## Progress table: Fermi velocity, formation energy and lattice parameter a of crystals of space group R3m

This report covers 9 crystals of space group R3m. For each of them I calculated the Fermi velocity, formation energy and lattice parameter a with r2SCAN+D3(BJ) in VASP, and the table gives the values.

| crystal | mean Fermi velocity (×10⁵ m/s) | formation energy (eV/atom) | a (Å) |
|---|---|---|---|
| InAuIN | 2.578 | 0.36 | 3.727 |
| HgSbAs | 5.962 | 0.06 | 3.856 |
| PtTeS | 3.969 | -0.04 | 3.760 |
| SnTeS | 6.056 | -0.05 | 3.590 |
| ReSeS | 2.555 | -0.26 | 3.211 |
| PdPtTeS | 6.439 | -0.29 | 3.802 |
| TaSe2 | 2.778 | -0.92 | 3.450 |
| TaS2 | 2.698 | -1.26 | 3.321 |
| NbS2 | 2.192 | -1.27 | 3.330 |

I find the highest Fermi velocity for PdPtTeS, at 6.439 ×10⁵ m/s, and the lowest Fermi velocity for NbS2, at 2.192 ×10⁵ m/s. As far as I can see, the lattice parameter a tends to follow the Fermi velocity: where the Fermi velocity is higher, the lattice parameter a is usually larger too. The trend does not hold for SnTeS and PtTeS. Although the Fermi velocity of SnTeS is higher (6.056 ×10⁵ m/s compared with 3.969 ×10⁵ m/s), its lattice parameter a of 3.590 Å is smaller than the 3.760 Å of PtTeS. The same kind of exception appears for TaSe2 and InAuIN. With 2.778 ×10⁵ m/s, the Fermi velocity of TaSe2 is higher than the 2.578 ×10⁵ m/s of InAuIN, yet the lattice parameter a of TaSe2, 3.450 Å, is smaller than that of InAuIN, 3.727 Å. Averaged over the 3 crystals that contain tellurium, the Fermi velocity is 5.488 ×10⁵ m/s. For the rest it is 3.127 ×10⁵ m/s.